### The electron affinity, ionisation energy and minimum direct gap of films with (110) faces

We report the calculated electron affinity, ionisation energy and minimum direct gap of 12 films with (110) faces. All values come from LDA runs in Quantum ESPRESSO 7.5. All structures had been relaxed with r2SCAN prior to these calculations.

| crystal | crystal structure | film | electron affinity (eV) | ionisation energy (eV) | minimum direct gap (eV) |
|---|---|---|---|---|---|
| GeO2(110) | I-42d | 9.0 Å | 6.10 | 8.369 | 2.278 |
| SnO2(110) | rutile | 13.5 Å | 6.95 | 7.839 | 0.921 |
| LaVO4(110) | I4_1/amd | 10.5 Å | 4.57 | 7.414 | 2.841 |
| SiO2(110) | C222_1 | 13.1 Å | 5.12 | 7.147 | 2.022 |
| ZnO(110) | zinc blende | 11.3 Å | 5.22 | 6.291 | 1.073 |
| CdSe(110) | zinc blende | 4.4 Å | 4.19 | 5.946 | 1.760 |
| BP(110) | zinc blende | 9.6 Å | 5.37 | 5.748 | 1.390 |
| MgTe2(110) | Pa-3 | 12.4 Å | 4.12 | 5.011 | 0.895 |
| In2SbAs(110) | I-42d | 6.7 Å | 4.68 | 4.949 | 0.444 |
| SnC(110) | zinc blende | 8.9 Å, H-capped | 2.92 | 4.665 | 1.817 |
| Ba2S3(110) | I4_1md | 8.3 Å | 2.60 | 4.624 | 2.021 |
| LaSO(110) | Cmce | 10.7 Å | 2.16 | 3.898 | 1.871 |

GeO2(110) has the highest ionisation energy in the table at 8.369 eV, while LaSO(110) has the lowest at 3.898 eV. Crystals with a higher ionisation energy tend to have a larger electron affinity as well. The trend does not hold for LaVO4(110) and BP(110). Although the ionisation energy of LaVO4(110) is higher (7.414 eV versus 5.748 eV), its electron affinity, 4.57 eV, is smaller than that of BP(110), 5.37 eV.